## Crystals of space group P-43m and their effective electron mass and band gap

For 10 crystals of space group P-43m, the table gives effective electron mass and band gap. The values come from PBEsol calculations run in FLEUR MaX-R8.1.

```
crystal,electron mass (mₑ),band gap (eV)
Hf4CoIr3Sb4,1.8,1.2
Sc3AlN4,0.5,2.4
ZrSn3C4,0.4,1.7
SiGe3C4,0.4,1.6
Ga3BP4,0.3,1.1
Al4Sb3P,0.2,0.8
Al4SbAs3,0.1,0.6
AlIn3P4,0.1,1.2
Na2Cd3Te4,0.1,0.9
AlIn3N4,0.1,0.5
```

As a rule, the entries with a larger effective electron mass are also those with a larger band gap. Hf4CoIr3Sb4 and ZrSn3C4 go against this: Hf4CoIr3Sb4 has the larger effective electron mass of the two (1.8 mₑ against 0.4 mₑ), yet its band gap is smaller, 1.2 eV against 1.7 eV. Another case runs against the tendency. The effective electron mass of Al4Sb3P (0.2 mₑ) is larger than that of AlIn3P4 (0.1 mₑ), whereas the band gap of Al4Sb3P (0.8 eV) is smaller than the band gap of AlIn3P4 (1.2 eV).